Here the distance to the site's neighbours and change in volume per atom of 13 point defects in crystals that contain fluorine are shown. Each value was calculated in UPET, with PET-MAD-S 1.6 as the method.

```
crystal    crystal structure                      defect  mean distance to neighbours (Å)  change in volume (%)
KYF4                    R-3m  Na-doped, cell of 24 atoms                           2.4244                -3.164
NaHF2                 I4/mcm  Mg-doped, cell of 32 atoms                           2.1966                -1.944
LiCd5O3F5                R3m  In-doped, cell of 28 atoms                           2.0677                -1.866
CdPbF4                  R-3m                    14.3% Ga                           2.3155                -1.004
Ti3C2F                 P-4m2                     12.5% N                           2.1763                -0.858
AgBF5                   P4/n                      2.5% O                           1.8983                -0.189
Pb2PF                   R-3m                       25% S                           2.9390                -0.100
BaCdSbF               P4/nmm                    12.5% Te                           3.0570                 0.695
ZnCdPF                 P-6m2  Ge-doped, cell of 32 atoms                           2.4805                 1.025
RbCaF3      cubic perovskite  Ra-doped, cell of 35 atoms                           3.0147                 1.230
CuSnPF                P4/mmm                      25% Ag                           2.3749                 1.712
RbWN2F                P4/mmm                       25% C                           2.0977                 3.142
KCuF3       cubic perovskite                      25% Au                           2.2010                 8.643
```

The change in volume per atom ranges from -3.164 % for Na-doped KYF4 to 8.643 % for KCuF3 with 25% Au. If the change in volume per atom and the distance to the site's neighbours of the crystals are compared, no clear pattern is found.